# Table of minimum optical phonon frequency, mean nearest-neighbour distance and maximum zone-centre phonon frequency without LO shift for crystals that contain nickel

Calculations with PBE in the unnamed plane-wave code supplied the minimum optical phonon frequency, mean nearest-neighbour distance and maximum zone-centre phonon frequency without LO shift of the 10 crystals that contain nickel shown in the table.

```
crystal                min. optical phonon at Γ (cm⁻¹)  mean nearest-neighbour distance (Å)  max. phonon at Γ, no LO shift (cm⁻¹)
ZnNi3O4 (Pm-3n)                                -279.01                                 1.95                                 602.9
Ni2Si (antifluorite)                            238.40                                 2.30                                 385.2
NiPtSi (half-Heusler)                           174.48                                 2.43                                 264.3
NiCu3 (Fm-3m)                                   174.43                                 2.47                                 244.7
LaNi2Si2 (I4/mmm)                                92.12                                 2.52                                 324.4
TiNi (P2_1/m)                                   150.02                                 2.54                                 240.9
NiRu3 (Cmc2_1)                                  130.31                                 2.62                                 257.1
InNiCu2 (F-43m)                                 138.11                                 2.62                                 201.6
NiPt (P4/mmm)                                   171.20                                 2.64                                 230.6
NiIr11 (P-6m2)                                   24.38                                 2.70                                 243.2
```

Where the maximum zone-centre phonon frequency without LO shift is higher, the mean nearest-neighbour distance is usually smaller. NiIr11 has a higher maximum zone-centre phonon frequency without LO shift than InNiCu2 (243.2 cm⁻¹ against 201.6 cm⁻¹), yet its mean nearest-neighbour distance is larger, at 2.70 Å against 2.62 Å. Of all entries, the largest mean nearest-neighbour distance belongs to NiIr11 (2.70 Å) and the smallest mean nearest-neighbour distance to ZnNi3O4 (1.95 Å). In the table, negative phonon frequencies denote imaginary frequencies, which indicate that the structure is not stable in this form.